Computed maximum atomic spin moment and gap between filled and empty levels for point defects in crystals that contain selenium

I calculated the maximum atomic spin moment and gap between filled and empty levels of 7 point defects in crystals that contain selenium with mBJ in VASP and list the results in the table below. Before these calculations, I relaxed the crystal structures with a different method, PBEsol.

| crystal | crystal structure | defect | max. spin moment of an atom (μB) | gap between filled and empty levels (eV) |
|---|---|---|---|---|
| Zn2TeSe | R3m | 14.3% Bi | 0.30 | 0.4 |
| SrLi4Se2I2 | P4/mmm | I vacancy (4-fold site), cell of 35 atoms | 0.02 | 1.4 |
| K2Se | I4/mmm | K vacancy, +1.5% biaxial strain in the (001) plane, cell of 23 atoms | 0.16 | 0.0 |
| VTl3Se4 | I-43m | P-doped, cell of 32 atoms | 0.24 | 0.0 |
| Zn2SeS | R3m | Sb-doped, cell of 28 atoms | 0.32 | 0.9 |
| Al2GaInSe6 | P1 | 25% Ti | 0.81 | 1.0 |
| Na3SbSe4 | I-43m | As-doped, cell of 32 atoms | 0.44 | 0.0 |

I find no clear relation between the maximum atomic spin moment and the gap between filled and empty levels in this set.